### The maximum atomic spin moment and outward shift of the neighbours of point defects in crystals that contain cobalt

For 12 point defects in crystals that contain cobalt, the maximum atomic spin moment and outward shift of the neighbours were calculated with PBEsol using VASP, and the results are collected in the table below.

\begin{tabular}{lrrrr}
\hline
crystal & crystal structure & defect & max. spin moment of an atom (μB) & mean outward shift of neighbours (Å) \\
\hline
V2CoNiSi2 & P-4m2 & Co vacancy, cell of 23 atoms & 0.0 & -0.13 \\
CoNiSi2 & Pmm2 & Ni vacancy, cell of 31 atoms & 0.2 & -0.04 \\
BeCo2Si & Heusler & Co-on-Be antisite, cell of 32 atoms & 0.8 & 0.04 \\
CoNiO3 & R-3 & Ni-on-Co antisite, cell of 40 atoms & 0.8 & 0.03 \\
HfCo2 & cubic Laves & Co-on-Hf antisite, cell of 24 atoms & 1.0 & -0.05 \\
TaNbCo4 & F-43m & Co-on-Ta antisite, cell of 24 atoms & 1.0 & -0.05 \\
CoCu5 & R-3m & Cu-on-Co antisite, cell of 24 atoms & 1.4 & 0.02 \\
CoNiCu4 & R-3m & Ni-on-Co antisite, cell of 24 atoms & 1.4 & 0.00 \\
CoNi3 & I4/mmm & Ni-on-Co antisite, cell of 32 atoms & 1.7 & 0.01 \\
Fe7Co & Im-3m & Fe vacancy (next to 8 Fe), cell of 31 atoms & 2.5 & -0.07 \\
FeCo3 & Cu3Au type & Fe-on-Co antisite, cell of 32 atoms & 2.5 & 0.02 \\
FeCo & CsCl type & Fe-on-Co antisite, cell of 32 atoms & 2.7 & 0.00 \\
\hline
\end{tabular}

Within this table, the maximum atomic spin moment and the outward shift of the neighbours show no clear relation to each other. Of the crystals in the table, the Co-on-Be antisite in BeCo2Si has the largest outward shift of the neighbours (0.04 Å) and the Co vacancy in V2CoNiSi2 the smallest (−0.13 Å).